## Table of shear modulus, mean nearest-neighbour distance and bulk modulus for crystals that contain oxygen

For 9 crystals that contain oxygen, the shear modulus, mean nearest-neighbour distance and bulk modulus were calculated with PET-OMAD-S using UPET and are given below.

| crystal | structure | shear modulus (GPa) | mean nearest-neighbour distance (Å) | bulk modulus (GPa) |
|---|---|---|---|---|
| InHO2 | Pmn2_1 | 67.15 | 1.43 | 130 |
| InPO4 | I4_1/amd | 62.34 | 1.66 | 149 |
| CrReO6 | P4mm | 72.58 | 1.74 | 116 |
| NaV2BiO7 | C2 | 20.57 | 1.81 | 44 |
| CaMoO4 | I4_1/a | 35.17 | 1.89 | 81 |
| MgCdO2 | I-42d | 30.65 | 2.03 | 110 |
| MgSnO3 | R-3 | 76.17 | 2.04 | 148 |
| SrHgO2 | R-3m | 15.69 | 2.09 | 60 |
| Ba3In2Cl2O5 | I4/mmm | 31.74 | 2.44 | 70 |

Among these crystals, the shear modulus is highest for MgSnO3, at 76.17 GPa, and lowest for SrHgO2, at 15.69 GPa. In general, the shear modulus is higher where the bulk modulus is higher. The tendency fails for InPO4 and CrReO6. Although InPO4 has the higher bulk modulus, 149 GPa against 116 GPa, its shear modulus of 62.34 GPa is lower than the 72.58 GPa of CrReO6.